For 6 crystals of two elements I computed the c-axis product of resistivity and mean free path, c-axis Drude plasma energy and volume per atom with PBE in GPAW, and the results are collected in the table below.

```
crystal         c-axis product of resistivity and mean free path (×10⁻¹⁶ Ω m²)  c-axis Drude plasma energy (eV)  volume per atom (Å³)
FePd (P4/mmm)                                                              9.1                              6.3                13.904
NbMo2 (I4/mmm)                                                             9.3                              6.7                16.451
PdRu (R-3m)                                                                4.6                              7.3                14.437
Al3Ag (P4/mmm)                                                            10.4                              7.9                16.786
CdAg (WC type)                                                             9.7                              8.6                19.449
VP2 (P6/mmm)                                                               4.1                              9.5                13.159
```

- Of all the entries, CdAg shows the largest volume per atom (19.449 Å³) and VP2 the smallest (13.159 Å³).
- As a rough rule in this table, the c-axis product of resistivity and mean free path is larger for crystals whose volume per atom is larger, although not every pair follows it.
- One pair that goes against the trend is PdRu and FePd. The volume per atom is 14.437 Å³ for PdRu and 13.904 Å³ for FePd, while the c-axis product of resistivity and mean free path is 4.6 ×10⁻¹⁶ Ω m² and 9.1 ×10⁻¹⁶ Ω m², so the c-axis product of resistivity and mean free path of PdRu is smaller despite its larger volume per atom.